### Mean nearest-neighbour distance, surface energy and net spin moment per atom across films that contain phosphorus

Mean nearest-neighbour distance, surface energy and net spin moment per atom, calculated with PBE in Quantum ESPRESSO, for 6 films that contain phosphorus. Values are below.

```
crystal,crystal structure,film,mean nearest-neighbour distance (Å),surface energy (J/m²),net moment per atom (μB)
MnPBr(100),Pca2_1,11.7 Å,2.3061,-0.37,0.833
VMnP(100),P4/nmm,3.5 Å,2.3863,2.18,0.970
NbMnP2(10-10),P-3m1,11.5 Å,2.3894,1.39,0.671
MnP(001),Pnma,8.8 Å,2.2739,1.95,0.904
CsFeMoP2(100),I-4m2,5.9 Å,2.5528,0.95,0.467
VPO4(100),I-4,5.2 Å,1.6121,0.30,0.333
```

The net spin moment per atom of VMnP(100) is the largest here, 0.970 μB. That of VPO4(100) is the smallest, 0.333 μB. Net spin moment per atom and surface energy tend to rise together here. There are exceptions. Compare MnPBr(100) and CsFeMoP2(100). MnPBr(100) has the larger net spin moment per atom, 0.833 μB against 0.467 μB. But its surface energy is lower, −0.37 J/m² against 0.95 J/m².